For 8 films that contain gallium, the table lists the band gap and ionisation energy as computed with PBEsol. I ran all calculations in CP2K 2026.2. The geometries come from an earlier relaxation with PBE, not from the method used for the properties.

```
crystal,crystal structure,film,band gap (eV),ionisation energy (eV)
ScAlGaN3(11-20),P3m1,4.6 Å,0.4,4.162
TaGaC2(11-20),R3m,8.6 Å,0.6,4.296
Al3GaPN3(11-20),P3m1,6.6 Å,1.4,5.001
Ga3AlN4(11-20),P3m1,6.4 Å,1.9,5.966
GaAlN2(100),Pca2_1,13.7 Å,2.1,5.785
AlGa4As5(100),I-4,18.2 Å,0.8,4.328
Ga2InBiAs2(11-20),P3m1,8.6 Å,0.5,4.445
AlGa2Sb2As(100),Imm2,8.6 Å,0.4,4.669
```

I observe a tendency for the band gap to increase along with the ionisation energy, with some exceptions. Compare AlGa2Sb2As(100) and TaGaC2(11-20). The ionisation energy of AlGa2Sb2As(100) is higher (4.669 eV against 4.296 eV), but its band gap is smaller (0.4 eV against 0.6 eV), contrary to the tendency. I find the highest ionisation energy for Ga3AlN4(11-20) and the lowest for ScAlGaN3(11-20), at 5.966 eV and 4.162 eV respectively.